## Computed values of minimum direct gap and effective electron mass for crystals of space group Pm

For 10 crystals of space group Pm, the minimum direct gap and effective electron mass were calculated with LDA in GPAW, and the results are collected in the following table.

| crystal | minimum direct gap (eV) | electron mass (mₑ) |
|---|---|---|
| MgCd2HgTe4 | 0.498 | 0.05 |
| Zn5Hg3S8 | 0.709 | 0.11 |
| Mg3Cd4HgTe8 | 0.828 | 0.08 |
| Ge3Sn3N8 | 0.890 | 0.18 |
| Mg3Cd4HgS8 | 1.239 | 0.16 |
| KTlH4N2 | 1.451 | 0.51 |
| RbKH4N2 | 2.176 | 0.39 |
| Na2H2SeO | 2.506 | 0.32 |
| Ge2SiN4 | 3.218 | 0.35 |
| ScAl2GaN4 | 3.548 | 0.34 |

The largest minimum direct gap in the table is found for ScAl2GaN4 (3.548 eV), and the smallest minimum direct gap for MgCd2HgTe4 (0.498 eV). As a rule, though not without exceptions, the crystals with the larger minimum direct gaps are also those with the larger effective electron masses. An exception is provided by ScAl2GaN4 and KTlH4N2. The minimum direct gap is larger for ScAl2GaN4, at 3.548 eV compared with 1.451 eV, yet the effective electron mass of ScAl2GaN4 is smaller, at 0.34 mₑ compared with 0.51 mₑ. A mean minimum direct gap of 0.819 eV is obtained for the 4 crystals that contain mercury, as compared with 2.298 eV for the others.